The table below lists longitudinal speed of sound and Young's modulus for 15 crystals that contain cadmium. These are calculated values, obtained with MACE-MPA-0 using MACE 0.3.16.

```
crystal,longitudinal speed of sound (km/s),Young's modulus (GPa)
VCdO3 (Cmcm),4.93,32
Zn2Cd2TeS3 (P3m1),3.77,43
CdCu2Sn (P-6m2),3.37,43
ZnCdSn2Sb4 (Ama2),3.10,28
CdO (zinc blende),4.25,50
Cd2Cu2Ag2GeSnSe8 (C2),3.42,38
MnCd2SiO6 (Fm-3m),6.32,184
CdFeTe2 (P-4m2),3.32,37
CdCuAgSiS4 (I-4),4.49,53
ZnCdCu2O4 (P4/mmm),5.38,104
Sc2CdO4 (spinel),6.48,134
CdPb3Te2Se2 (P2_1/m),2.81,44
ZnCd3S4 (P-43m),4.17,48
MgCdO2 (P-4m2),5.31,82
Cd2SeO (P-4m2),3.50,34
```

The longitudinal speed of sound and the Young's modulus broadly move together here. A higher longitudinal speed of sound usually means a higher Young's modulus, though not in every case. An example that does not fit is VCdO3 against CdPb3Te2Se2: 4.93 km/s against 2.81 km/s in longitudinal speed of sound, but 32 GPa against 44 GPa in Young's modulus, so the Young's modulus of VCdO3 is lower. MnCd2SiO6 has the highest Young's modulus, at 184 GPa, while ZnCdSn2Sb4 has the lowest, at 28 GPa. If you take only the 7 crystals that contain oxygen, their mean Young's modulus is 89 GPa. For the others it is 42 GPa.